The following table contains calculated density and volume per atom for 19 crystals of space group Immm. The calculations used PBEsol as implemented in the unnamed plane-wave code. Values of the mean atomic mass were not calculated but follow from the composition stated in the formula.

| crystal | density (g/cm³) | mean atomic mass (u) | volume per atom (Å³) |
|---|---|---|---|
| K | 0.91 | 39.10 | 71.14 |
| LiC | 1.38 | 9.48 | 11.39 |
| Mg | 1.78 | 24.30 | 22.69 |
| RbCl | 2.86 | 60.46 | 35.09 |
| TiSi2 | 4.17 | 34.68 | 13.81 |
| Br | 4.31 | 79.90 | 30.81 |
| CrB4 | 4.34 | 19.05 | 7.28 |
| NbPS | 5.47 | 51.98 | 15.79 |
| CsAuF4 | 5.87 | 67.65 | 19.12 |
| ZrS | 5.94 | 61.64 | 17.23 |
| Mg2BiAs2 | 6.04 | 81.49 | 22.40 |
| Sr2BiSb2 | 6.43 | 125.55 | 32.41 |
| GeSn3O8 | 6.71 | 46.40 | 11.48 |
| Ba2BiSb2 | 6.80 | 145.43 | 35.50 |
| Sn | 7.44 | 118.71 | 26.51 |
| Ni5Si2 | 7.48 | 49.95 | 11.08 |
| Zn | 7.68 | 65.38 | 14.13 |
| VPt2 | 17.23 | 147.03 | 14.17 |
| Pt2Mo | 18.09 | 162.04 | 14.87 |

Crystals with a higher density generally have a higher mean atomic mass as well. Although GeSn3O8 has a higher density than Br (6.71 g/cm³ and 4.31 g/cm³), its mean atomic mass of 46.40 u is lower than the 79.90 u of Br.

The lower density of Br relative to GeSn3O8, despite its heavier atoms, follows from its volume per atom: 30.81 Å³ for Br compared with 11.48 Å³ for GeSn3O8. GeSn3O8 and Ba2BiSb2 differ little in density, 6.71 g/cm³ compared with 6.80 g/cm³, but considerably in mean atomic mass, 46.40 u compared with 145.43 u.